### The mean nearest-neighbour distance, bulk modulus and shear modulus of crystals of space group Cmcm, as calculated

Listed below are 11 crystals of space group Cmcm with their mean nearest-neighbour distance, bulk modulus and shear modulus. All values were calculated with PBE in the unnamed plane-wave code.

| crystal | mean nearest-neighbour distance (Å) | bulk modulus (GPa) | shear modulus (GPa) |
|---|---|---|---|
| Mo3B | 2.329 | 272.3 | 114.0 |
| NbPO4 | 1.639 | 126.0 | 78.8 |
| SrLa2O4 | 2.423 | 90.5 | 23.1 |
| LiTaO3 | 1.915 | 69.2 | 21.9 |
| Cu2S | 2.220 | 50.4 | 20.4 |
| TaCuO3 | 1.904 | 49.8 | 14.7 |
| SrAg2Hg | 2.987 | 44.3 | 13.7 |
| InSb | 3.003 | 35.6 | 17.9 |
| Li2In | 2.829 | 28.8 | 18.2 |
| RbKNiO2 | 2.148 | 25.4 | 12.7 |
| NaLiH4Cl2O2 | 1.477 | 21.0 | 11.5 |

The bulk modulus ranges from 21.0 GPa for NaLiH4Cl2O2 to 272.3 GPa for Mo3B. The bulk modulus and the shear modulus broadly rise together: the crystals with a higher bulk modulus mostly have a higher shear modulus. Against this tendency, TaCuO3 has a higher bulk modulus than Li2In (49.8 GPa against 28.8 GPa) and still a lower shear modulus (14.7 GPa against 18.2 GPa).